Each of the 7 crystals of four elements in this table has its Poisson's ratio and mean nearest-neighbour distance from a PET-MAD-S 1.6+D3(BJ) calculation run in UPET.

| crystal | structure | Poisson's ratio | mean nearest-neighbour distance (Å) |
|---|---|---|---|
| Al3Ga3WO12 | R3 | 0.3023 | 1.8817 |
| Cs2MgCdBr6 | P-3m1 | 0.3361 | 2.9131 |
| Zn2GeSe2S2 | P-42m | 0.2553 | 2.3072 |
| BaZnAsF | P4/nmm | 0.2550 | 2.5935 |
| GeSn2Se4S2 | Cm | 0.2891 | 2.5704 |
| Al3GaIn2N6 | P31m | 0.2842 | 1.9319 |
| GeSnTe3S | P1 | 0.2340 | 2.4494 |

Across the table, mean nearest-neighbour distances run from 1.8817 Å for Al3Ga3WO12 to 2.9131 Å for Cs2MgCdBr6. In this table, mean nearest-neighbour distance and Poisson's ratio show no clear relation.